Calculated maximum gap near the Fermi level and defect formation energy of point defects in crystals that contain nitrogen

Below are maximum gap near the Fermi level and defect formation energy for 17 point defects in crystals that contain nitrogen, as obtained from calculations with PBEsol in GPAW.

\begin{tabular}{lrrrr}
\hline
crystal & crystal structure & defect & max. gap near the Fermi level (eV) & defect formation energy (eV) \\
\hline
Si2GeN4 & P2\_1/m & Ge-on-Si antisite (site 1 of 2), cell of 28 atoms & 3.475 & 2.507 \\
BN & Cmc2\_1 & B-on-N antisite, −3\% biaxial strain in the (10-10) plane, cell of 32 atoms & 2.764 & 10.828 \\
Si3Ge2SnN8 & Pm & Si-on-Ge antisite (site 1 of 2), cell of 28 atoms & 2.625 & -2.339 \\
Ge2SiN4 & Cc & Ge-on-Si antisite, cell of 28 atoms & 2.578 & 2.335 \\
SiGe5N8 & Pm & Si-on-Ge antisite (site 1 of 5), cell of 28 atoms & 2.553 & -2.476 \\
Hf3Si3N8 & R3 & Cu interstitial, cell of 29 atoms & 2.431 & 3.459 \\
Al5InN6 & P3m1 & Al-on-In antisite, cell of 48 atoms & 2.062 & -3.669 \\
ScInN2 & Pmc2\_1 & In-on-Sc antisite, cell of 32 atoms & 1.602 & 3.530 \\
ScAlInN3 & P3m1 & Al-on-In antisite, cell of 24 atoms & 1.541 & -2.455 \\
YScInN3 & P3m1 & Sc-on-Y antisite, cell of 24 atoms & 1.078 & -0.228 \\
Y3Sc2InN6 & P2/m & Y vacancy (site 1 of 2), cell of 23 atoms & 0.837 & 9.260 \\
InN & wurtzite & N vacancy, cell of 35 atoms & 0.816 & 1.534 \\
Y2ScInN4 & R3m & Sc-on-Y antisite (site 2 of 2), cell of 32 atoms & 0.776 & -0.149 \\
Sc2AlInN4 & Pmm2 & N vacancy (site 2 of 4), −1.6\% biaxial strain in the (001) plane, cell of 31 atoms & 0.771 & 2.543 \\
AlIn2N3 & Cmc2\_1 & In interstitial, cell of 25 atoms & 0.434 & 7.765 \\
ZnSnN2 & R3m & N vacancy (next to 1 Sn and 3 Zn), cell of 27 atoms & 0.407 & 0.015 \\
Y2Sc3N5 & C2/m & N vacancy (next to 3 Sc and 3 Y), cell of 29 atoms & 0.348 & 3.347 \\
\hline
\end{tabular}

No clear relation between maximum gap near the Fermi level and defect formation energy is seen in this table. The largest maximum gap near the Fermi level in the table belongs to the Ge-on-Si antisite in Si2GeN4 (3.475 eV), the smallest to the N vacancy in Y2Sc3N5 (0.348 eV).

The energies below are for neutral defects and assume that atoms are exchanged with the pure elements.